## Computed minimum direct gaps of crystals that contain tin

This table holds calculated values, not measured ones: the minimum direct gaps of 14 crystals that contain tin, obtained with HSE06 in VASP. The geometries were fixed in advance by a relaxation with PBE, and these calculations used them as they were. I did not calculate the mean atomic mass. It comes directly from the chemical formula.

```
crystal,structure,mean atomic mass (u),minimum direct gap (eV)
Ca2TiSnO6,Amm2,34.27,4.8
Ge3SnO8,Pmmm,38.72,2.5
SnO2,P4_2/mnm,50.24,2.3
ZnHgSnTe3,P3m1,127.91,0.9
ZnSnO3,R32,46.42,2.8
K2SnCl6,Fm-3m,45.51,3.8
BaTi2SnO6,I4mm,44.78,3.8
K2SnPbCl6,P4/mmm,61.68,1.9
SiGeSn2,R3m,84.53,0.2
K2SnPbICl5,Pmmm,70.83,1.8
SnSiO4,P6_3,35.13,4.9
SnO2,P6_3/mmc,50.24,3.2
Sn4PbTe5,I4/mmm,132.00,0.4
TiPt2SnS8,C2/m,67.77,1.3
```

On the whole, the mean atomic mass is lower where the minimum direct gap is larger, though not in every case. The tendency does not hold for K2SnCl6 and Ge3SnO8. The minimum direct gap of K2SnCl6 is 3.8 eV and that of Ge3SnO8 is 2.5 eV, but the mean atomic mass of K2SnCl6, 45.51 u, is higher than the 38.72 u of Ge3SnO8.